### Calculated band gap and effective hole mass of crystals of three elements

For each of 7 crystals of three elements, the band gap and effective hole mass were calculated using PBE+D4 as implemented in CP2K, and the results are collected in the following table. The structures employed here were taken from earlier relaxations performed with PBE.

```
crystal,structure,band gap (eV),hole mass (mₑ)
MgZn4S5,R3m,2.076,0.46
AlGa4P5,Imm2,1.668,0.23
Al3As2P,C222_1,1.627,0.27
CaZn5O6,P31m,1.174,0.71
Ga4Se3S3,P1,1.070,0.40
NaCu7O4,C2/m,0.709,1.10
KCu7O4,C2/m,0.705,1.03
```

The values of band gap span the interval between 0.705 eV, for KCu7O4, and 2.076 eV, for MgZn4S5. The effective hole mass and the band gap are inversely correlated in this set: a larger effective hole mass is mostly accompanied by a smaller band gap.

MgZn4S5 and Al3As2P depart from this trend: MgZn4S5 has the larger effective hole mass (0.46 mₑ against 0.27 mₑ), yet its band gap is larger (2.076 eV against 1.627 eV). A mean band gap of 0.863 eV is found for the 3 crystals that contain oxygen, and a mean of 1.610 eV for all others.